# Calculated volume per atom, maximum zone-centre phonon frequency without LO shift and minimum optical phonon frequency of crystals of space group I4/mmm

For 12 crystals of space group I4/mmm, the table gives the volume per atom, maximum zone-centre phonon frequency without LO shift and minimum optical phonon frequency as obtained from PBEsol calculations carried out with GPAW 26.7.0.

```
crystal,volume per atom (Å³),"max. phonon at Γ, no LO shift (cm⁻¹)",min. optical phonon at Γ (cm⁻¹)
Hf2Cu,18.2,161.9,125.88
Ag2Se,20.8,78.3,68.16
Pb3SeS2,26.5,184.2,27.52
Zr2VN3,10.9,656.2,154.64
SrFe2As2,17.5,326.8,120.00
TiAl3,15.6,349.8,202.82
Al2Ni,13.2,454.8,206.31
TaAl3,15.6,359.8,162.19
TiAu2,16.6,226.4,122.00
TiGa3,15.3,273.2,118.80
BaAl4,23.0,340.4,77.90
BaCu2O2,13.4,392.0,-242.81
```

If the crystals are compared in pairs, the one with the higher maximum zone-centre phonon frequency without LO shift mostly has the smaller volume per atom. BaAl4 and TiAu2 go against this trend. BaAl4 has the higher maximum zone-centre phonon frequency without LO shift of the two (340.4 cm⁻¹ against 226.4 cm⁻¹), yet its volume per atom, 23.0 Å³, is larger than that of TiAu2, 16.6 Å³. One more exception involves Pb3SeS2 and Ag2Se. If we compare the two, the maximum zone-centre phonon frequency without LO shift of Pb3SeS2 is higher, 184.2 cm⁻¹ against 78.3 cm⁻¹. Its volume per atom, however, is larger: 26.5 Å³ for Pb3SeS2 and 20.8 Å³ for Ag2Se. In the table, imaginary phonon frequencies are listed as negative numbers. Where one appears, the structure cannot be considered stable in this form.